# Results for films that contain arsenic: ionisation energy, band gap and electron affinity

I computed the ionisation energy, band gap and electron affinity for 16 films that contain arsenic with LDA, using VASP 6.6.1, and collect the results in the following table. I took the crystal structures from earlier relaxations with PBE.

| crystal | crystal structure | film | ionisation energy (eV) | band gap (eV) | electron affinity (eV) |
|---|---|---|---|---|---|
| LiGaAsI(11-20) | R3m | 12.4 Å | 5.24 | 1.0 | 4.25 |
| GaIn2SbAs2(11-20) | P3m1 | 6.6 Å | 5.04 | 0.3 | 4.70 |
| Al2AsP(11-20) | R3m | 11.9 Å | 5.66 | 1.1 | 4.61 |
| AlGaSbAs(11-20) | P3m1 | 6.3 Å | 5.27 | 0.5 | 4.76 |
| CaMg2BiAs(11-20) | – | 10 Å, As at the surface | 4.12 | 0.6 | 3.53 |
| AlIn2As3(100) | I-4m2 | 6.4 Å | 5.21 | 0.3 | 4.88 |
| BeSnAs2(11-20) | R3m | 8.0 Å | 5.12 | 0.3 | 4.79 |
| AlGaAsN(11-20) | P3m1 | 7.2 Å | 5.24 | 0.4 | 4.82 |
| Ga3Sb2As(010) | Imm2 | 12.9 Å | 4.76 | 0.2 | 4.54 |
| GaInSbAs(11-20) | P3m1 | 8.7 Å | 5.09 | 0.8 | 4.26 |
| AlAs(110) | zinc blende | 4.1 Å | 5.84 | 1.9 | 3.96 |
| Al3Ga2SbAs4(11-20) | R3m | 8.3 Å | 5.27 | 0.9 | 4.35 |
| GaAs(110) | zinc blende | 8.1 Å | 5.17 | 1.0 | 4.19 |
| Al3GaInAs5(11-20) | R3m | 8.2 Å | 5.39 | 1.1 | 4.31 |
| Mg2Sn2As3(11-20) | R3m | 8.1 Å | 4.71 | 0.4 | 4.32 |
| InAs(110) | zinc blende | 13.1 Å | 5.06 | 0.4 | 4.67 |

In most cases, the crystal with the larger band gap also has the higher ionisation energy. I note an exception in CaMg2BiAs(11-20) and AlIn2As3(100): CaMg2BiAs(11-20) has the larger band gap (0.6 eV, against 0.3 eV for AlIn2As3(100)), while its ionisation energy of 4.12 eV is lower than the 5.21 eV of AlIn2As3(100). Among these crystals, the ionisation energy of AlAs(110) is highest, at 5.84 eV, while that of CaMg2BiAs(11-20) is lowest, at 4.12 eV. The mean ionisation energy is 5.41 eV among the 7 crystals that contain aluminium and 4.92 eV among the others.